This table lists the degree of spin polarisation near the Fermi level, density of states near the Fermi level and maximum atomic spin moment of 9 crystals of four elements, which I calculated with LDA in FLEUR MaX-R8.1. The structures used here had already been relaxed with PBEsol. Note on the mean atomic mass: it is derived from the formula, not from the calculations.

| crystal | structure | degree of spin polarisation (%) | DOS within 0.2 eV of the Fermi level (states/eV per atom) | mean atomic mass (u) | max. spin moment of an atom (μB) |
|---|---|---|---|---|---|
| LaMnPS | P4/nmm | 6 | 0.7 | 64.2 | 1.4 |
| CrInFeCu | P4mm | 7 | 1.2 | 71.6 | 2.3 |
| MnFeNi5Pt | P4/mmm | 25 | 0.8 | 74.9 | 3.1 |
| CeIn3Cd2Rh | P-4m2 | 54 | 1.2 | 116.0 | 0.6 |
| MnAl2CoPt4 | R-3m | 56 | 1.0 | 118.5 | 3.5 |
| AlFePtRh | Pmmm | 66 | 1.0 | 95.2 | 2.9 |
| SmInRh2Bi | I4mm | 81 | 2.6 | 136.0 | 5.7 |
| Cs2DyCuCl6 | Fm-3m | 100 | 1.8 | 70.5 | 4.7 |
| DyTl2CuCl6 | Fm-3m | 100 | 1.8 | 84.8 | 4.7 |

Crystals with a higher density of states near the Fermi level mostly have a higher degree of spin polarisation near the Fermi level as well. This does not hold for CrInFeCu and MnAl2CoPt4: CrInFeCu has the higher density of states near the Fermi level of the two, 1.2 states/eV per atom against 1.0 states/eV per atom, and still the lower degree of spin polarisation near the Fermi level, 7 % against 56 %. The density of states near the Fermi level ranges from 0.7 states/eV per atom for LaMnPS up to 2.6 states/eV per atom for SmInRh2Bi. I split the table into the 3 crystals that contain manganese and the others. The mean density of states near the Fermi level is 0.8 states/eV per atom for the first group and 1.6 states/eV per atom for the second.